A look at refractive index at 589 nm and extinction coefficient at 589 nm in crystals of four elements

Here are 9 crystals of four elements with their refractive index at 589 nm and extinction coefficient at 589 nm. Every value comes from an LDA calculation run in Elk. Before these calculations, the structures had been relaxed with r2SCAN.

```
crystal     structure  refractive index at 589 nm  extinction coefficient at 589 nm
Ba3AsPS8         P3m1                       2.736                              0.10
ZnBePb2As4      I-42m                       3.389                              1.96
CaMg2PN        P4/mmm                       3.663                              0.75
GaInSbAs         Pmm2                       3.778                              1.56
CaMg2AsN       P4/mmm                       3.787                              0.97
ZnBeSn2As4      I-42m                       3.917                              1.50
CaMg2SbN       P4/mmm                       4.044                              0.95
CaMg2BiN       P4/mmm                       4.251                              1.45
GaBSbAs          Pmm2                       4.495                              1.03
```

Knowing the extinction coefficient at 589 nm of a crystal here tells you little about its refractive index at 589 nm. GaBSbAs has the highest refractive index at 589 nm in the table, at 4.495, and Ba3AsPS8 the lowest, at 2.736. The series CaMg2PN 3.663, CaMg2AsN 3.787, CaMg2SbN 4.044, CaMg2BiN 4.251 changes just one element, moving down a group, and the refractive index at 589 nm increases at every step. On average, the refractive index at 589 nm is 4.106 for the 3 crystals that contain antimony and 3.624 for the others.